**Crystals of space group P4/mbm: maximum atomic spin moment and formation energy**

We now look at 8 crystals of space group P4/mbm. Their maximum atomic spin moment and formation energy, as given below, come from PBE calculations carried out in VASP 6.6.1. The mean atomic mass is simply worked out from the formula, so it is not a result of the calculations.

```
crystal     max. spin moment of an atom (μB)  mean atomic mass (u)  formation energy (eV/atom)
SrCo9Pb2                                1.64                 86.03                        0.23
La2CdCo2                                0.81                101.62                       -0.12
Co3Re4B4                                0.14                 87.72                       -0.24
Y2MgNi2                                 0.00                 63.90                       -0.38
Lu2ScNi2                                0.00                102.46                       -0.41
Hf2Co2Sn                                0.00                118.71                       -0.43
Nb2VRu5B2                               0.00                 76.37                       -0.47
Ti2FeRh5B2                              3.10                 68.77                       -0.57
```

The mean atomic mass does not follow the maximum atomic spin moment in any clear way across this table.